We calculate the mean nearest-neighbour distance, density and formation energy of 10 crystals of space group Pmmm that contain copper with MACE-MPA-0 in MACE, and the table below gives the results. Unlike the other columns, the mean atomic mass follows directly from the formula. The results say nothing about whether all of these crystals can be made. Some of them exist only on paper.

```
crystal    mean atomic mass (u)  mean nearest-neighbour distance (Å)  density (g/cm³)  formation energy (eV/atom)
Ba2YCu3O7                  51.2                               2.0997              6.2                     −1.9454
ZnCuSO                     44.2                               2.1232              5.1                     −0.3497
CaCuSO                     37.9                               2.2701              3.8                     −1.2846
CaCuSeO                    49.6                               2.3184              4.4                     −1.1234
SrCuSO                     49.8                               2.3410              4.5                     −1.2649
CaCuTeO                    61.8                               2.4152              4.4                     −0.7930
CoCu3                      62.4                               2.4999              8.9                      0.1250
Al7NiCu4                   41.8                               2.5235              4.4                     −0.1449
Al7Cu4Ir                   52.9                               2.5335              5.4                     −0.2003
CoCu2Pt                    95.3                               2.5457             12.3                      0.0441
```

We see mean nearest-neighbour distance and formation energy move together in most rows: a crystal with a larger mean nearest-neighbour distance usually has a higher formation energy. The tendency does not hold for SrCuSO and ZnCuSO. Although SrCuSO has the larger mean nearest-neighbour distance of the two, 2.3410 Å against 2.1232 Å, its formation energy of −1.2649 eV/atom is lower than the −0.3497 eV/atom of ZnCuSO.